### Point defects in crystals that contain scandium: distance to the site's neighbours and change in volume per atom

The table lists the distance to the site's neighbours and change in volume per atom of 14 point defects in crystals that contain scandium, calculated with SevenNet-0 in SevenNet.

```
crystal    crystal structure                                                               defect  mean distance to neighbours (Å)  change in volume (%)
YScIn2N4                  Pm                                                              6.25% C                           2.3506                 0.177
ScN                rock salt                                           Hf-doped, cell of 32 atoms                           2.2227                 0.370
ScB3O6                    C2                                           Mg-doped, cell of 40 atoms                           2.2353                 0.066
Sc2InN3                P-3m1   Si-doped, +3% biaxial strain in the (0001) plane, cell of 24 atoms                           2.0615                −2.346
LaScPd6               P4/mmm                                           In-doped, cell of 32 atoms                           2.8977                 1.144
ScAlIn2O6                 R3                                           Sn-doped, cell of 40 atoms                           2.1056                 2.862
Sc3AlN4                 Pmmm  O-doped, +0.75% biaxial strain in the (100) plane, cell of 32 atoms                           2.2502                −0.350
ScAl2GaN4                 Pm                       25% O, +1.6% biaxial strain in the (001) plane                           2.0334                 0.906
Sc2GeTe4               I-4m2                                           In-doped, cell of 35 atoms                           3.0983                 1.310
ScTaCO                 P-6m2                                            B-doped, cell of 32 atoms                           2.2687                 1.093
YSc2N3                 P-3m1                                                              5.56% C                           2.2952                 0.615
ScAlN2                  P3m1                                            O-doped, cell of 36 atoms                           2.0896                 0.223
ScBiO3                   R3c                                           Sn-doped, cell of 30 atoms                           2.1108                 0.962
Sc2PCl3               P4/mmm                                           Hf-doped, cell of 24 atoms                           2.5283                −0.068
```

In this table, the change in volume per atom does not follow the distance to the site's neighbours in any clear way. Averaged over the 4 crystals that contain aluminium, the distance to the site's neighbours is 2.1197 Å. Over the others it is 2.4069 Å.